Below are the calculated maximum zone-centre phonon frequency without LO shift, minimum optical phonon frequency, elastic constant C33 and elastic constant C13 of 12 crystals of space group R3 that contain oxygen. The calculations used MACE-MPA-0+D3(BJ) as implemented in MACE.

| crystal | max. phonon at Γ, no LO shift (cm⁻¹) | min. optical phonon at Γ (cm⁻¹) | C33 (GPa) | C13 (GPa) |
|---|---|---|---|---|
| LaSc2RuO6 | 588 | 99.22 | 158 | 99.62 |
| Y3GaO6 | 597 | 143.95 | 181 | 97.31 |
| LaSc2GaO6 | 657 | 119.32 | 214 | 95.10 |
| HfZn2GeO6 | 657 | 113.75 | 204 | 86.95 |
| ZnCdSn2O6 | 603 | 109.36 | 180 | 87.36 |
| Mg2TiGeO6 | 701 | 186.64 | 270 | 81.79 |
| MgHf2ZnO6 | 640 | 114.85 | 216 | 91.51 |
| Mg2GeSnO6 | 696 | 199.40 | 294 | 112.77 |
| Y2GaInO6 | 598 | 130.04 | 192 | 108.98 |
| Ga2InBiO6 | 637 | 115.24 | 201 | 82.80 |
| ZrPbBi2O6 | 558 | 70.74 | 66 | 50.30 |
| KLiNb2O6 | 880 | 74.51 | 184 | 34.67 |

The maximum zone-centre phonon frequency without LO shift ranges from 558 cm⁻¹ for ZrPbBi2O6 to 880 cm⁻¹ for KLiNb2O6. On the whole, maximum zone-centre phonon frequency without LO shift and elastic constant C33 rise together in this table: where the maximum zone-centre phonon frequency without LO shift is higher, the elastic constant C33 is mostly higher too. A departure from this pattern is seen for KLiNb2O6 and MgHf2ZnO6. Their maximum zone-centre phonon frequencies without LO shift are 880 cm⁻¹ and 640 cm⁻¹, so KLiNb2O6 has the higher maximum zone-centre phonon frequency without LO shift, but the elastic constants C33 are 184 GPa and 216 GPa, so the elastic constant C33 of KLiNb2O6 is lower.